### Fermi velocity and Drude plasma energy across crystals of space group P2_1/m

Here 6 crystals of space group P2_1/m appear with their Fermi velocity and Drude plasma energy, each computed with PBEsol using VASP.

| crystal | mean Fermi velocity (×10⁵ m/s) | Drude plasma energy (eV) |
|---|---|---|
| WMo | 7.4 | 8.08 |
| NbMo | 6.6 | 8.02 |
| NbW | 6.5 | 7.77 |
| TaW | 5.7 | 7.54 |
| TiW | 3.4 | 5.45 |
| TiMo | 3.3 | 5.34 |

TiMo shows the lowest Fermi velocity, 3.3 ×10⁵ m/s, and WMo the highest, 7.4 ×10⁵ m/s. The Fermi velocity rises strictly with the Drude plasma energy across the whole table.